Oxygen-doped crystals: maximum gap near the Fermi level and distance to the site's neighbours

The table lists maximum gap near the Fermi level and distance to the site's neighbours for 12 oxygen-doped crystals, calculated with PBEsol in GPAW 26.7.0.

```
crystal    crystal structure                            defect  max. gap near the Fermi level (eV)  mean distance to neighbours (Å)
SiGe                    R-3m         O-doped, cell of 28 atoms                                 0.3                             2.29
Ge3Sn3N8                  R3         O-doped, cell of 28 atoms                                 0.4                             2.04
ScInN2                P4/mmm         O-doped, cell of 32 atoms                                 0.4                             2.33
C                          –  O-doped, sheet, cell of 32 atoms                                 0.6                             1.48
Si2GeN4                 Imma         O-doped, cell of 28 atoms                                 1.7                             2.02
SiC                 wurtzite         O-doped, cell of 36 atoms                                 1.9                             2.00
Zr3Si3N8                  R3         O-doped, cell of 28 atoms                                 2.4                             1.99
SrSi6N8                 Imm2         O-doped, cell of 30 atoms                                 3.0                             1.69
AlTlF4                I4/mcm         O-doped, cell of 24 atoms                                 3.0                             1.86
Ba2BrClF2               P4mm         O-doped, cell of 24 atoms                                 3.4                             3.07
Si3N4                  I-43d         O-doped, cell of 28 atoms                                 3.6                             1.83
CaF2                fluorite         O-doped, cell of 24 atoms                                 6.0                             2.35
```

Of all entries, O-doped CaF2 has the largest maximum gap near the Fermi level, 6.0 eV, and O-doped SiGe the smallest maximum gap near the Fermi level, 0.3 eV. Maximum gap near the Fermi level and distance to the site's neighbours are not clearly related here. Crystals that contain fluorine (3 of them) average 4.1 eV in maximum gap near the Fermi level. The others average 1.6 eV.